Results for crystals of three elements: density of states near the Fermi level and net spin moment per atom

The density of states near the Fermi level and net spin moment per atom of 18 crystals of three elements were computed at the r2SCAN level with VASP 6.6.1. The table below collects the results. These calculations started from structures that had already been relaxed with PBEsol. The mean atomic mass followed from the formula and was not part of the calculated results.

```
crystal            mean atomic mass (u)  DOS within 0.2 eV of the Fermi level (states/eV per atom)  net moment per atom (μB)
Sm2SbO2 (I4/mmm)                     91                                                      1.149                       2.0
CoNi2Pt (R-3m)                       93                                                      1.051                       0.9
MnCoNi6 (Pmm2)                       58                                                      0.893                       1.2
CoNi6Cu (P4/mmm)                     59                                                      0.892                       0.7
KVTe2 (R3m)                          86                                                      0.816                       0.5
Ta2MnFe (P4/mmm)                    118                                                      0.579                       0.2
Co5CuAg2 (P3m1)                      72                                                      0.572                       1.1
Co2AuSn (P-6m2)                     108                                                      0.554                       0.7
Mn2Ni5Pt (Pmmm)                      75                                                      0.511                       1.4
CrCdSe2 (R3m)                        81                                                      0.497                       1.0
MnCr3Te4 (P2/m)                      90                                                      0.495                       2.0
VMnSi2 (P2_1)                        41                                                      0.494                       0.5
MnAl2Ni3 (P4/mmm)                    47                                                      0.493                       0.8
MnFeNi6 (Fm-3m)                      58                                                      0.470                       1.3
Mn2GaB (Pmn2_1)                      48                                                      0.447                       1.2
MnFeGe4 (I422)                       67                                                      0.386                       0.6
MnRh2Sn (Heusler)                    95                                                      0.297                       1.3
FeHO2 (Cmcm)                         22                                                      0.186                       1.2
```

A similar density of states near the Fermi level did not mean a similar net spin moment per atom: CrCdSe2 and MnCr3Te4 had 0.497 states/eV per atom and 0.495 states/eV per atom, yet 1.0 μB and 2.0 μB. Comparing density of states near the Fermi level with net spin moment per atom for these crystals gave no clear tendency in either direction.